We calculated the minimum direct gap, longitudinal speed of sound and effective hole mass of 7 crystals that contain aluminium with PBEsol, using GPAW. The values are collected below.

```
crystal            minimum direct gap (eV)  longitudinal speed of sound (km/s)  hole mass (mₑ)
Al4AsP3 (P-43m)                      1.155                               7.224           0.310
ScAl2InO6 (P-3m1)                    3.110                               8.285           1.572
AlInCu2Te4 (I-4)                     0.558                               3.852           0.143
GaAl3As4 (P-43m)                     1.221                               5.549           0.194
AlIn5P6 (P-4m2)                      0.885                               5.117           0.169
Al2GeSe (I-42d)                      1.295                               5.303           0.521
Al4As3P (I-42m)                      1.344                               6.203           0.258
```

Crystals with a larger effective hole mass mostly have a higher longitudinal speed of sound as well. Al2GeSe and Al4As3P break the pattern. Al2GeSe has the larger effective hole mass, 0.521 mₑ to 0.258 mₑ, but its longitudinal speed of sound is lower, 5.303 km/s to 6.203 km/s. At the two ends of the longitudinal speed of sound range are ScAl2InO6, with 8.285 km/s, and AlInCu2Te4, with 3.852 km/s.